### Computed elastic constant C11, maximum zone-centre phonon frequency without LO shift and bulk modulus of crystals that contain titanium

The table below lists 16 crystals that contain titanium with their elastic constant C11, maximum zone-centre phonon frequency without LO shift and bulk modulus, all calculated with SevenNet-l3i5 in SevenNet.

```
crystal                C11 (GPa)  max. phonon at Γ, no LO shift (cm⁻¹)  bulk modulus (GPa)
Ti2SnPb3O9 (P4mm)          169.7                                   884                65.5
TiPd7 (Fm-3m)              234.4                                   237               190.7
ZrTiCo2O6 (R3)             249.3                                   646               153.8
TiCoSi (half-Heusler)      254.5                                   315               190.7
TiSnPb2O6 (Fm-3m)          259.6                                   761               160.9
Ba2TiNbO6 (Fm-3m)          259.9                                   620               153.4
TiO2 (rutile)              261.4                                   757               216.3
Ti4PC (I-4m2)              270.9                                   629                94.4
Ti3GaO6 (R3)               278.4                                   529               187.5
TiTa2V5C4 (P3m1)           315.8                                   620               200.2
TiNbN2 (P-6)               321.2                                   623               226.4
TiCo4Mo (P-6m2)            336.1                                   389               207.9
Y3TiN4 (Pm-3m)             342.2                                   465               190.0
Hf2TiNb2C5 (R3m)           476.0                                   656               259.5
Ti2VCN2 (P3m1)             485.1                                   623               305.9
ZrHfTi2N4 (I4/mmm)         506.7                                   598               272.2
```

Looking at the elastic constant C11, ZrHfTi2N4 comes out on top with 506.7 GPa, and Ti2SnPb3O9 comes last with 169.7 GPa. As a rule of thumb for this table, the higher the elastic constant C11, the higher the bulk modulus, although the trend is not strict. One exception is Ti4PC compared with TiPd7: Ti4PC has the higher elastic constant C11 of the two (270.9 GPa against 234.4 GPa), yet its bulk modulus is lower (94.4 GPa against 190.7 GPa). On average, the elastic constant C11 is 413.8 GPa for the 4 crystals that contain nitrogen and 280.5 GPa for all others.